### Mean nearest-neighbour distance and density for a set of crystals of space group Ima2

For 6 crystals of space group Ima2, the table gives the mean nearest-neighbour distance and density as obtained from LDA calculations carried out with CP2K 2026.2. The mean atomic mass is simply obtained from the formula, whereas the other values come from the calculations.

```
crystal,mean nearest-neighbour distance (Å),density (g/cm³),mean atomic mass (u)
In2PBr,2.7611,5.5,85.13
CoSnPb,2.7023,11.6,128.28
GaInTeSe,2.6790,6.3,97.78
GaInSb2,2.6733,5.8,107.02
InBAsP,2.1794,5.2,57.88
SiSeS,2.1770,3.1,46.37
```

The largest mean nearest-neighbour distance in the table belongs to In2PBr (2.7611 Å), the smallest to SiSeS (2.1770 Å). Crystals with a higher density tend to have a larger mean nearest-neighbour distance as well, although the trend is not without exceptions. An exception is found in GaInTeSe and In2PBr, where the crystal with the higher density, GaInTeSe (6.3 g/cm³ against 5.5 g/cm³), has the smaller mean nearest-neighbour distance, 2.6790 Å against 2.7611 Å.